I've put the band gaps of 7 crystals of space group R-3m into the table below. The figures come from LDA calculations run in FLEUR. These calculations start from structures relaxed earlier with r2SCAN+rVV10. The mean atomic masses come straight from the chemical formulae rather than from the calculations.

```
crystal      mean atomic mass (u)  band gap (eV)
C                              12           0.00
MoS2                           53           0.00
NiBr2                          73           0.19
Pb4As2Te2S5                   107           0.22
PbSb2Te4                      137           0.25
InS                            73           0.54
HfS2                           81           0.94
```

- The 4 crystals that contain sulfur have a mean band gap of 0.42 eV, compared with 0.15 eV for the rest.
- Broadly, the larger the band gap, the higher the mean atomic mass, though the rule is not strict.
- Take InS and Pb4As2Te2S5, which do not fit: the band gap of InS is larger (0.54 eV, against 0.22 eV for Pb4As2Te2S5), whilst its mean atomic mass is lower (73 u, against 107 u).